# Band gap and effective electron mass for a set of crystals that contain gallium

Listed are 12 crystals that contain gallium together with their band gap and effective electron mass. The values were calculated in VASP 6.6.1 with TASK. Relaxation of the crystal structures had been carried out beforehand with r2SCAN. The mean atomic mass in the table is not a result of the calculations but follows directly from the chemical formula.

```
crystal,structure,mean atomic mass (u),band gap (eV),electron mass (mₑ)
Ga2InSb3,Imm2,103,0.5,0.03
GaIn2As2P,I-4m2,80,1.1,0.07
ZnGa2SnN4,I-42m,47,1.6,0.15
Al3GaSb3P,R3m,68,1.2,0.16
AlGa4In3N8,Pm,48,1.7,0.17
ScGa5N6,P-4m2,40,2.8,0.24
Ga2Se2S,Imm2,66,2.6,0.26
MgGaInO4,Imma,39,4.2,0.33
GaInAg2O4,P-3m1,58,1.5,0.35
AlGaAg2O4,P-3m1,47,2.0,0.46
GaPbBO4,Pnma,50,4.8,0.83
NbGaO4,P2/c,38,4.1,1.13
```

The largest effective electron mass in the table belongs to NbGaO4 (1.13 mₑ), the smallest to Ga2InSb3 (0.03 mₑ). Crystals with a larger band gap tend, on the whole, to have a larger effective electron mass as well. An exception is ScGa5N6 compared with GaInAg2O4: its band gap is larger, 2.8 eV against 1.5 eV, yet its effective electron mass, 0.24 mₑ, is smaller than the 0.35 mₑ of GaInAg2O4. MgGaInO4 is a further exception when compared with AlGaAg2O4. Its band gap is larger (4.2 eV, compared with 2.0 eV for AlGaAg2O4), whereas its effective electron mass is smaller (0.33 mₑ, compared with 0.46 mₑ).